### Computed lattice parameter a and formation energy for a set of crystals of space group Pmmm that contain tellurium

Here we look at 9 crystals of space group Pmmm that contain tellurium. Their lattice parameter a and formation energy, as listed below, are results of calculations with r2SCAN, performed in GPAW 26.7.0.

```
crystal       a (Å)  formation energy (eV/atom)
Pb4TeSeS2    4.3624                      -0.585
Ge3SnTe4     4.2778                      -0.048
SiGeSn2Te8   4.2458                       0.187
Mg3HgTe2Se2  4.1307                      -0.865
Mg3SnTe2Se2  4.1069                      -0.915
Hf2SiGeTe8   4.1038                      -0.270
Mg3CdTe2Se2  4.0934                      -0.989
Mg3PtTe2Se2  4.0369                      -0.771
Mg2Cd2TeS3   3.8960                      -0.997
```

Among these crystals, the lattice parameter a is largest for Pb4TeSeS2 and smallest for Mg2Cd2TeS3, with values of 4.3624 Å and 3.8960 Å respectively. There is a general tendency for the lattice parameter a to be larger where the formation energy is higher.

The trend does not hold for SiGeSn2Te8 and Pb4TeSeS2. Although the formation energy of SiGeSn2Te8 is higher (0.187 eV/atom compared with -0.585 eV/atom), its lattice parameter a of 4.2458 Å is smaller than the 4.3624 Å of Pb4TeSeS2. Averaged over the 5 crystals that contain magnesium, the lattice parameter a comes to 4.0528 Å, compared with 4.2474 Å for the others.